For this exercise I calculated the maximum gap near the Fermi level and maximum atomic spin moment of 8 point defects in crystals that contain indium with PBEsol, running GPAW 26.7.0, and collected the results in the table below. For the structures themselves I relied on a prior relaxation with PBE.

| crystal | crystal structure | defect | max. gap near the Fermi level (eV) | max. spin moment of an atom (μB) |
|---|---|---|---|---|
| Ga4In2As5P | Pm | Ti-doped, cell of 24 atoms | 0.3 | 0.59 |
| Al3InO6 | R3 | 16.7% N | 2.2 | 0.27 |
| InTlP2S7 | C2 | 25% Ge | 1.0 | 0.25 |
| AlGa6InN8 | P-42m | Ga vacancy (site 1 of 3), cell of 31 atoms | 0.5 | 0.24 |
| InAlN2 | I-42d | Al vacancy, cell of 31 atoms | 0.2 | 0.24 |
| Al2InN3 | Cmc2_1 | Hg-doped, cell of 36 atoms | 1.7 | 0.15 |
| GaInO3 | Cm | Hg-doped, cell of 30 atoms | 0.6 | 0.09 |
| GaIn3O6 | R3 | Cd-doped, cell of 40 atoms | 0.8 | 0.08 |

The maximum atomic spin moment and maximum gap near the Fermi level columns show no clear relation to each other. Averaged over the 4 crystals that contain gallium, the maximum gap near the Fermi level is 0.6 eV, against 1.3 eV for the rest. Of all entries, Al3InO6 with 16.7% N has the largest maximum gap near the Fermi level, at 2.2 eV, and the Al vacancy in InAlN2 the smallest, at 0.2 eV.